For 15 crystals that contain cadmium, the band gap, Young's modulus, elastic constant C12 and maximum zone-centre phonon frequency without LO shift were calculated with PBEsol, using the unnamed plane-wave code, and the results are collected in the following table.

| crystal | structure | band gap (eV) | Young's modulus (GPa) | C12 (GPa) | max. phonon at Γ, no LO shift (cm⁻¹) |
|---|---|---|---|---|---|
| YCdPd | P-62m | 0.00 | 67.11 | 77.11 | 177.4 |
| Cd4HgSe5 | I-4 | 0.17 | 41.47 | 41.27 | 189.7 |
| CdO | rock salt | 0.00 | 131.47 | 112.01 | 253.1 |
| Cd6SeS5 | P-4m2 | 0.86 | 47.05 | 37.43 | 284.7 |
| Mg2Zn2CdTe5 | I-4m2 | 1.34 | 41.98 | 22.36 | 292.8 |
| ZnCd5Se3S3 | P3m1 | 0.56 | 48.55 | 44.97 | 313.9 |
| Mg2ZnCdSe4 | P3m1 | 1.26 | 43.90 | 42.07 | 314.3 |
| CdAu2SiTe4 | I-42m | 0.00 | 44.39 | 48.29 | 326.8 |
| Zn3CdSe2S2 | R3m | 1.21 | 68.97 | 47.34 | 330.7 |
| Mg2Cd2TeS3 | R3m | 0.27 | 44.24 | 40.61 | 358.0 |
| HfCdN2 | I4_1/amd | 0.60 | 234.21 | 171.02 | 514.6 |
| Be3CdSeS3 | R3m | 0.76 | 104.28 | 43.88 | 617.1 |
| La2MnCdO6 | R-3 | 1.85 | 97.49 | 126.67 | 661.0 |
| Ti3CdC | Pm-3m | 0.00 | 266.37 | 68.65 | 674.2 |
| SrCdSnH2 | P3m1 | 0.00 | 68.92 | 36.66 | 1301.3 |

- Of the crystals listed, HfCdN2 has the highest elastic constant C12, 171.02 GPa, and Mg2Zn2CdTe5 the lowest, 22.36 GPa.
- On the whole, the crystals with the higher elastic constant C12 are also those with the higher Young's modulus.
- Not every pair follows this pattern. For YCdPd the elastic constant C12 is 77.11 GPa and for Be3CdSeS3 it is 43.88 GPa, so YCdPd has the higher elastic constant C12, yet the Young's modulus of YCdPd, 67.11 GPa, is lower than the 104.28 GPa of Be3CdSeS3.
- Separating the 3 crystals that contain magnesium from the others gives mean elastic constants C12 of 35.01 GPa and 71.28 GPa, respectively.

It is usual for PBEsol to give band gaps that are smaller than those measured.